Table of change in volume per atom, substitution energy and distance to the site's neighbours for point defects in crystals that contain silicon

Here we look at 11 point defects in crystals that contain silicon. The table shows their change in volume per atom, substitution energy and distance to the site's neighbours. We calculated these values with PET-OMat-S, using UPET.

```
crystal,crystal structure,defect,change in volume (%),substitution energy (eV),mean distance to neighbours (Å)
ZrTiSi2Ge2,C2,"Al-doped, cell of 36 atoms",0.48,0.2,2.981
Zr5Si3,P6_3/mcm,"Ga-doped, cell of 32 atoms",0.47,0.8,2.963
Ti4Si3Ge,Fmmm,"Al-doped, cell of 32 atoms",-0.42,0.0,2.758
Pt2SiGe,Pmc2_1,"Cu-doped, cell of 32 atoms",-0.54,1.2,2.701
Pt2Si,I4/mmm,"Ir-doped, cell of 24 atoms",-0.72,-0.1,2.698
Sc4Ir7Si6,Im-3m,"Sb-doped, cell of 34 atoms",1.70,1.1,2.663
Y2Si2O7,C2/m,"Sr-doped, cell of 33 atoms",2.43,3.4,2.541
Cr2MoSi6,C222,"V-doped, cell of 36 atoms",-0.73,-0.3,2.535
CoSi2,fluorite,"Cu-doped, cell of 24 atoms",0.96,1.2,2.395
ZnCdSiGeO6,R3,"Ga-doped, cell of 40 atoms",-2.42,0.1,2.169
Si5GeN8,Pm,"Bi-doped, cell of 42 atoms",3.94,7.8,2.127
```

The change in volume per atom and the substitution energy tend to move together. Where the change in volume per atom is larger, the substitution energy is usually higher too. A few crystals may not follow this. Be careful with this trend. For Al-doped ZrTiSi2Ge2, the change in volume per atom is 0.48 % and the substitution energy is 0.2 eV. For Cu-doped Pt2SiGe, the change in volume per atom is -0.54 % and the substitution energy is 1.2 eV. Here the larger change in volume per atom comes with a substitution energy that is lower. Here is one more case that does not follow the tendency. It concerns Ir-doped Pt2Si and Ga-doped ZnCdSiGeO6. Ir-doped Pt2Si has a larger change in volume per atom than Ga-doped ZnCdSiGeO6 (-0.72 % and -2.42 %). But Ir-doped Pt2Si has a lower substitution energy (-0.1 eV and 0.1 eV).

Each defect is neutral. Any atom that is added or removed is exchanged with its pure element.